The table below lists the maximum gap near the Fermi level and maximum atomic spin moment of 11 point defects in crystals that contain silicon, all calculated with rSCAN in VASP. The crystal structures themselves had been relaxed beforehand with a different method, PBEsol.

| crystal | crystal structure | defect | max. gap near the Fermi level (eV) | max. spin moment of an atom (μB) |
|---|---|---|---|---|
| Li2MnSiO4 | I-42m | O vacancy (site 2 of 2), cell of 31 atoms | 2.3 | 4.5 |
| Li2TiSiO5 | P4/nmm | Li-on-Ti antisite, cell of 36 atoms | 3.3 | 1.1 |
| SiGe5N8 | Pm | Ge vacancy (site 4 of 5), cell of 27 atoms | 1.7 | 0.8 |
| SiO2 | C2 | Si vacancy (site 1 of 3), cell of 23 atoms | 3.8 | 0.7 |
| SiGeO4 | Cmmm | Ge vacancy, +2% biaxial strain in the (001) plane, cell of 23 atoms | 3.2 | 0.5 |
| Si2GeN4 | Imma | Ge vacancy, cell of 27 atoms | 0.7 | 0.4 |
| SiC | wurtzite | C interstitial, cell of 37 atoms | 0.5 | 0.4 |
| Mg2SiGeN4 | Pc | Mg vacancy (site 1 of 2), cell of 31 atoms | 3.2 | 0.4 |
| Si3N4 | Fd-3m | 3.12% C | 3.0 | 0.3 |
| Si2Ge3SnN8 | Pm | In-doped, cell of 28 atoms | 2.0 | 0.3 |
| Si3Bi2O9 | P6_3/m | Pb-doped, cell of 28 atoms | 3.3 | 0.2 |

There is no clear pattern linking the maximum gap near the Fermi level to the maximum atomic spin moment in these data. Among the 5 crystals that contain oxygen, the maximum gap near the Fermi level averages 3.2 eV, while the other crystals average 1.9 eV. The Si vacancy in SiO2 has the largest maximum gap near the Fermi level in the table, at 3.8 eV. The smallest maximum gap near the Fermi level belongs to the C interstitial in SiC, at 0.5 eV.